Computed substitution energy, change in volume per atom and distance to the site's neighbours for a set of oxygen-doped crystals

This entry collects substitution energy, change in volume per atom and distance to the site's neighbours for 12 oxygen-doped crystals. The values come from SevenNet-l3i5 calculations carried out in SevenNet 0.13.0.

| crystal | crystal structure | defect | substitution energy (eV) | change in volume (%) | mean distance to neighbours (Å) |
|---|---|---|---|---|---|
| CaGaN | P4/nmm | O-doped, cell of 24 atoms | −3.1 | −0.02 | 1.95 |
| TiH2 | fluorite | O-doped, cell of 24 atoms | −3.1 | 2.43 | 1.99 |
| GaIn3N4 | P3m1 | O-doped, cell of 32 atoms | −2.5 | 0.53 | 2.25 |
| Al2PN | P3m1 | O-doped, cell of 36 atoms | −2.2 | 2.26 | 2.15 |
| Na2BrN | P-6m2 | O-doped, cell of 32 atoms | −1.8 | 4.14 | 1.42 |
| Zr2HfN3 | P-3m1 | O-doped, cell of 36 atoms | −1.8 | −0.16 | 2.32 |
| ZrN | rock salt | O-doped, cell of 32 atoms | −1.5 | 0.04 | 2.35 |
| TiN | I4/mmm | O-doped, −1% biaxial strain in the (001) plane, cell of 32 atoms | −1.3 | 0.24 | 2.19 |
| B3PC6N2 | P1 | O-doped, cell of 48 atoms | −0.7 | 0.74 | 1.77 |
| Re2N | P6_3/mmc | O-doped, cell of 24 atoms | −0.2 | 1.53 | 2.36 |
| Na3Ag2Cl5 | R-3m | O-doped, cell of 30 atoms | 2.5 | −2.48 | 2.38 |
| K2NaCl3 | P-3m1 | O-doped, cell of 24 atoms | 2.9 | −1.82 | 2.98 |

- The distance to the site's neighbours ranges from 1.42 Å for O-doped Na2BrN to 2.98 Å for O-doped K2NaCl3.
- The change in volume per atom and the distance to the site's neighbours tend to move in opposite directions across the table.
- O-doped Re2N does not follow this pattern: its distance to the site's neighbours is larger than that of O-doped CaGaN (2.36 Å against 1.95 Å), yet its change in volume per atom is larger (1.53 % against −0.02 %).
- O-doped Re2N and O-doped Na3Ag2Cl5 have almost the same distance to the site's neighbours (2.36 Å and 2.38 Å) but clearly different values of change in volume per atom (1.53 % and −2.48 %).
- Crystals that contain nitrogen, of which there are 9, have a mean distance to the site's neighbours of 2.08 Å. The rest average 2.45 Å.

Defect energies are given for neutral defects, with atoms exchanged with the pure elements.